### Band gap, ionisation energy and mean nearest-neighbour distance in films that contain zinc from calculations

This table lists the band gap, ionisation energy and mean nearest-neighbour distance of 11 films that contain zinc. The values were calculated with PBE in VASP 6.6.1.

| crystal | crystal structure | film | band gap (eV) | ionisation energy (eV) | mean nearest-neighbour distance (Å) |
|---|---|---|---|---|---|
| MgZn2O3(010) | Imm2 | 9.8 Å | 1.720 | 6.122 | 1.95 |
| Zn5SeS4(11-20) | R3m | 7.8 Å | 2.274 | 5.994 | 2.31 |
| ZnCd3Te2Se2(010) | Cm | 8.9 Å | 1.408 | 5.476 | 2.61 |
| MgZn4S5(11-20) | R3m | 7.8 Å | 2.692 | 6.207 | 2.31 |
| ZnAg2SiSe4(100) | I-4 | 6.0 Å | 1.603 | 5.635 | 2.36 |
| ZnSe(11-20) | wurtzite | 10.1 Å | 1.903 | 5.800 | 2.44 |
| Mg3Zn2Cd3O8(100) | – | 8 Å, Cd at the surface | 0.701 | 4.561 | 2.12 |
| ZnCdO2(010) | Pmc2_1 | 12.1 Å | 0.486 | 5.515 | 2.03 |
| CaZn2As2(10-11) | P-3m1 | 12.9 Å | 0.749 | 4.623 | 2.59 |
| MgZnO2(11-20) | P3m1 | 9.9 Å | 2.039 | 5.768 | 1.95 |
| NaZnSb(100) | – | 9 Å, Zn at the surface | 0.154 | 3.452 | 2.85 |

MgZn4S5(11-20) has a band gap of 2.692 eV. This is the largest band gap in the table. NaZnSb(100) has the smallest band gap, at 0.154 eV. The columns for ionisation energy and band gap show a trend. The band gap mostly increases as the ionisation energy increases. One exception can be seen when MgZn2O3(010) is compared with MgZnO2(11-20). MgZn2O3(010) has the higher ionisation energy, 6.122 eV against 5.768 eV. But its band gap is smaller, 1.720 eV against 2.039 eV. The 3 crystals that contain cadmium have a mean band gap of 0.865 eV. The other crystals have a mean band gap of 1.642 eV.